**Computed formation energy, density, maximum atomic spin moment and density of states near the Fermi level of crystals of space group I4mm**

The values of formation energy, density, maximum atomic spin moment and density of states near the Fermi level below were calculated, not measured. They cover 9 crystals of space group I4mm and were obtained with PBEsol in VASP 6.6.1.

| crystal | formation energy (eV/atom) | density (g/cm³) | max. spin moment of an atom (μB) | DOS within 0.2 eV of the Fermi level (states/eV per atom) |
|---|---|---|---|---|
| CaCo2AsP | -0.798 | 5.960 | 0.547 | 0.6 |
| GdIrSi3 | -0.881 | 8.495 | 6.736 | 0.3 |
| Fe3CoPd3 | 0.012 | 10.127 | 2.798 | 0.8 |
| HfCrAlN3 | -1.235 | 8.614 | 2.327 | 0.2 |
| LuScNiO4 | -2.516 | 7.623 | 0.443 | 0.2 |
| LaScCoO4 | -2.567 | 6.386 | 0.912 | 0.2 |
| Ti3W4 | 0.219 | 12.982 | 0.154 | 1.1 |
| CoNiMo | 0.050 | 9.940 | 0.782 | 1.2 |
| EuPtGe3 | -0.724 | 9.571 | 6.512 | 0.8 |

On the whole, the density follows the formation energy upward. The tendency does not hold for CaCo2AsP and HfCrAlN3. CaCo2AsP has a higher formation energy (-0.798 eV/atom vs. -1.235 eV/atom). Its density is nonetheless lower (5.960 g/cm³ vs. 8.614 g/cm³). The calculations say nothing about whether each crystal can be made. Some are only known on paper.